### Calculated maximum atomic spin moment, band gap and formation energy for crystals of space group I-42m

This data set contains 9 crystals of space group I-42m. For each, VASP 6.6.1 with PBEsol provides the calculated maximum atomic spin moment, band gap and formation energy.

```
crystal       max. spin moment of an atom (μB)  band gap (eV)  formation energy (eV/atom)
CoCu2GeTe4                                1.25           0.00                       0.004
Mn6Ga2Fe6AsP                              2.10           0.00                      −0.136
Ti6NbCo16Mo                               0.23           0.00                      −0.282
MnIn2AgS4                                 3.82           0.00                      −0.402
Li2CoSnS4                                 2.15           0.25                      −0.699
Cs6ZnFeCl10                               3.36           0.00                      −1.713
Li2FeSiO4                                 3.45           0.16                      −2.159
Li2MnSiO4                                 4.34           1.83                      −2.296
LaYFe2O6                                  2.47           0.00                      −2.470
```

LaYFe2O6 shows the lowest formation energy (−2.470 eV/atom), while CoCu2GeTe4 shows the highest (0.004 eV/atom). As a rule, though not without exceptions, the maximum atomic spin moment is smaller where the formation energy is higher. MnIn2AgS4 and LaYFe2O6 run against this tendency: MnIn2AgS4 has the higher formation energy (−0.402 eV/atom against −2.470 eV/atom), yet its maximum atomic spin moment is larger (3.82 μB against 2.47 μB).